## Calculated maximum zone-centre phonon frequency without LO shift and transverse speed of sound of crystals of space group Pmc2_1

Values of maximum zone-centre phonon frequency without LO shift and transverse speed of sound are given for 10 crystals of space group Pmc2_1. All were calculated with SevenNet-l3i5 in SevenNet.

```
crystal     max. phonon at Γ, no LO shift (cm⁻¹)  transverse speed of sound (km/s)
Pt4SiGe                                      383                              1.00
NiPdSn2                                      201                              1.37
Pd4SiGe                                      390                              1.58
GaAlSb2                                      260                              1.93
YGaN2                                        615                              2.49
Ni3IrSi4                                     392                              2.53
PdRuSi2                                      389                              2.70
WMoN2                                        545                              2.96
LiInSnO4                                     649                              3.01
Mg3NiSi2O8                                   930                              4.48
```

Across the table, the transverse speed of sound ranges from 1.00 km/s for Pt4SiGe to 4.48 km/s for Mg3NiSi2O8. A higher transverse speed of sound mostly goes with a higher maximum zone-centre phonon frequency without LO shift in this set. An exception is PdRuSi2: its transverse speed of sound is higher than that of YGaN2 (2.70 km/s against 2.49 km/s), but its maximum zone-centre phonon frequency without LO shift is lower (389 cm⁻¹ against 615 cm⁻¹).